Minimum direct gap and lattice parameter c across a set of crystals of space group Fmm2 that contain sulfur

This section collects the minimum direct gap and lattice parameter c of 8 crystals of space group Fmm2 that contain sulfur. Every value was obtained from HSE06 calculations carried out in the unnamed plane-wave code.

```
crystal,minimum direct gap (eV),c (Å)
MgCu2SiSe2S2,2.4,10.647
CdCu2SiSe2S2,1.9,10.694
TiZnCu2Se2S2,1.6,10.904
ZnCu2SnSe2S2,0.9,11.240
MgAg2GeSe2S2,1.4,12.004
CdAg2GeSe2S2,1.1,12.008
Ag2HgGeSe2S2,0.8,12.009
ZnAg2GeSe2S2,1.1,12.316
```

The lattice parameter c and the minimum direct gap broadly move in opposite directions. Where the lattice parameter c is larger, the minimum direct gap is usually smaller. Comparing CdAg2GeSe2S2 with ZnCu2SnSe2S2 shows a departure from the tendency: CdAg2GeSe2S2 has the larger lattice parameter c (12.008 Å versus 11.240 Å) but the larger minimum direct gap (1.1 eV versus 0.9 eV).